Crystals that contain fluorine: calculated shear modulus and maximum zone-centre phonon frequency without LO shift

Using PET-MAD-S 1.6+D3(BJ) in UPET, we calculated the shear modulus and maximum zone-centre phonon frequency without LO shift of 13 crystals that contain fluorine, which the table below summarizes.

| crystal | structure | shear modulus (GPa) | max. phonon at Γ, no LO shift (cm⁻¹) |
|---|---|---|---|
| BiSbN2F2 | C2/c | 40 | 712 |
| SrCa2F6 | Immm | 36 | 368 |
| Sr2CaF6 | P-3m1 | 35 | 378 |
| NaSbF4 | R-3m | 30 | 439 |
| BiAsN2F2 | C2/c | 27 | 906 |
| CsLaNF | R3m | 26 | 388 |
| AgBiF4 | R-3m | 26 | 424 |
| Cs2SnF6 | Fm-3m | 19 | 552 |
| CsRbTiF6 | P3m1 | 17 | 578 |
| Rb2BaZnF6 | P4/mmm | 16 | 571 |
| CsRbSnF6 | P3m1 | 15 | 554 |
| Sc2In2Sb3F3 | C2 | 10 | 410 |
| CsKF2 | P4/mmm | 8 | 217 |

The shear modulus and the maximum zone-centre phonon frequency without LO shift show no clear relation in this set. The highest shear modulus in the set belongs to BiSbN2F2, at 40 GPa, while CsKF2 has the lowest shear modulus, at 8 GPa.